### Bulk modulus and elastic constant C44 in a set of crystals that contain indium

For 10 crystals that contain indium, the bulk modulus and elastic constant C44 were calculated with PBEsol using the unnamed plane-wave code. The results are collected in the following table.

```
crystal             bulk modulus (GPa)  C44 (GPa)
NaInS2 (I-42d)                    28.6         16
InAgSe2 (P-4m2)                   54.4         20
GaInCu2O4 (P-3m1)                146.2         23
GaIn2P3 (P3m1)                    70.9         32
GaIn3As2P2 (P-4m2)                63.2         41
ScInCu (P6_3/mmc)                 90.1         50
Y3Sc2InP6 (P3m1)                  94.3         50
InCuPd2 (P3m1)                   138.8         51
InNiCu (I4mm)                    140.8         70
Sc3AlInN5 (R3m)                  213.0        115
```

Among the entries, Sc3AlInN5 has the highest elastic constant C44, at 115 GPa, and NaInS2 has the lowest elastic constant C44, at 16 GPa. As a rule, though not without exceptions, a higher bulk modulus is accompanied by a higher elastic constant C44.

The trend does not hold for all pairs. The bulk modulus of GaInCu2O4 is higher than that of ScInCu (146.2 GPa against 90.1 GPa), but its elastic constant C44 is lower (23 GPa against 50 GPa). A comparison of group means shows that the 3 crystals that contain scandium average 72 GPa in elastic constant C44, and the others 36 GPa.